# Computed minimum direct gaps of crystals that contain barium

This table holds calculated minimum direct gaps for 19 crystals that contain barium. The calculations used PBE+U and were run in SIESTA 5.4.2. The geometries come from a prior relaxation carried out with PBEsol. Unlike the other columns, the mean atomic mass follows from the formula alone and needs no calculation.

| crystal | structure | mean atomic mass (u) | minimum direct gap (eV) |
|---|---|---|---|
| BaHf2PbO6 | P4/mmm | 79.8 | 3.5 |
| Ba2LaTaO6 | R-3 | 69.1 | 3.8 |
| BaSrHf2O6 | P4/mmm | 67.8 | 3.9 |
| BaSrHf2O6 | I-42m | 67.8 | 3.9 |
| Ba2ZrHfO6 | P4/mmm | 64.0 | 3.4 |
| BaZr2PbO6 | P4/mmm | 62.3 | 3.5 |
| Ba2HfTiO6 | P4/mmm | 59.7 | 2.7 |
| Ba2ZrSnO6 | P4/mmm | 58.1 | 3.5 |
| Ba2TiSnO6 | Fm-3m | 53.7 | 2.9 |
| BaTi2PbO6 | I4mm | 53.6 | 2.5 |
| BaHfFe2O6 | R3 | 52.4 | 2.1 |
| Ba3Al2SnO8 | Cm | 50.9 | 2.1 |
| BaSrZr2O6 | Amm2 | 50.3 | 3.5 |
| BaTiO3 | P4mm | 46.6 | 2.6 |
| BaHfAl2O6 | R32 | 46.6 | 3.3 |
| Ba3TiAl2O8 | Cm | 45.8 | 2.8 |
| BaAl2SnO6 | R32 | 40.6 | 0.3 |
| BaTiFe2O6 | R3 | 39.3 | 1.9 |
| BaTiAl2O6 | R32 | 33.5 | 1.7 |

The 3 crystals that contain strontium have a mean minimum direct gap of 3.8 eV, the others a mean of 2.7 eV. Where the minimum direct gap is larger, the mean atomic mass is mostly higher too. The tendency does not hold for BaSrZr2O6 and Ba2HfTiO6. With 3.5 eV against 2.7 eV, BaSrZr2O6 has the larger minimum direct gap, but its mean atomic mass, 50.3 u, is lower than that of Ba2HfTiO6, 59.7 u.